For 12 crystals of space group C2/m, the mean nearest-neighbour distance and density were computed with r2SCAN. The program used was the unnamed code. The table summarises the results.

| crystal | mean nearest-neighbour distance (Å) | density (g/cm³) |
|---|---|---|
| Ru2Mo | 2.63 | 11.62 |
| NaAu7O4 | 2.04 | 11.36 |
| HfMo2N3 | 2.19 | 10.76 |
| Ti3Co4Ag | 2.45 | 7.88 |
| AgInTe2 | 2.99 | 7.29 |
| Ce3ZrO8 | 2.27 | 6.93 |
| MgZn4O5 | 2.12 | 6.30 |
| Ti5SnAs6 | 2.60 | 6.05 |
| Ta2Se5 | 2.41 | 5.22 |
| Sr2NiTeO6 | 2.03 | 5.19 |
| Na2In3AgS6 | 2.68 | 4.65 |
| CaMg2AsN | 2.24 | 2.78 |

Of the crystals in the table, AgInTe2 has the largest mean nearest-neighbour distance, 2.99 Å, and Sr2NiTeO6 has the smallest, 2.03 Å. If we compare density and mean nearest-neighbour distance, no consistent pattern emerges in this set.

Calculations of this kind do not tell us whether all of these crystals can actually be made. Some of them exist only on paper.